Table of mean nearest-neighbour distance, net spin moment per atom and layer spacing for sheets that contain sulfur

The table below lists the mean nearest-neighbour distance, net spin moment per atom and layer spacing of 15 sheets that contain sulfur, as I calculated them with rev-vdW-DF2 in VASP 6.6.1.

| crystal | form | mean nearest-neighbour distance (Å) | net moment per atom (μB) | layer spacing (Å) |
|---|---|---|---|---|
| MnBi2Te2S2 | 2 layers | 2.817 | 0.71 | 13.058 |
| CoC2S2N2 | 2 layers | 1.406 | 0.14 | 5.694 |
| CrCoS2Br2 | 2 layers | 2.347 | 0.50 | 7.971 |
| CrPS4 | 2 layers | 2.115 | 0.50 | 6.114 |
| CrGaS2Br2 | 2 layers | 2.453 | 0.50 | 8.010 |
| Mn2P2Te3S3 | 2 layers | 2.317 | 0.87 | 6.696 |
| MnGa2S4 | 2 layers | 2.323 | 0.61 | 12.171 |
| HfCrTe2S2 | 2 layers | 2.534 | 0.41 | 6.377 |
| FeC2S2N2 | 2 layers | 1.424 | 0.57 | 5.998 |
| MnNiP2S6 | 2 layers | 2.142 | 0.70 | 6.379 |
| VS2 | 3 layers | 2.350 | 0.27 | 5.958 |
| CrSBr | 2 layers | 2.422 | 1.00 | 8.055 |
| TiCrS4 | 2 layers | 2.355 | 0.35 | 5.631 |
| Ni2SbPS6 | 2 layers | 2.224 | 0.20 | 6.268 |
| Cr3CoS4Br4 | 2 layers | 2.369 | 0.75 | 7.988 |

The net spin moment per atom ranges from 0.14 μB for CoC2S2N2 to 1.00 μB for CrSBr. Where the net spin moment per atom is larger, the layer spacing tends to be larger too. The tendency does not hold for Mn2P2Te3S3 and MnGa2S4. The net spin moment per atom of Mn2P2Te3S3 is larger (0.87 μB against 0.61 μB), but its layer spacing (6.696 Å) is smaller than that of MnGa2S4 (12.171 Å). A mean net spin moment per atom of 0.72 μB is found for the 4 crystals that contain manganese, against 0.47 μB for the remaining ones. A similar net spin moment per atom does not mean a similar layer spacing here: MnBi2Te2S2 (0.71 μB) and MnNiP2S6 (0.70 μB) have a layer spacing of 13.058 Å and 6.379 Å.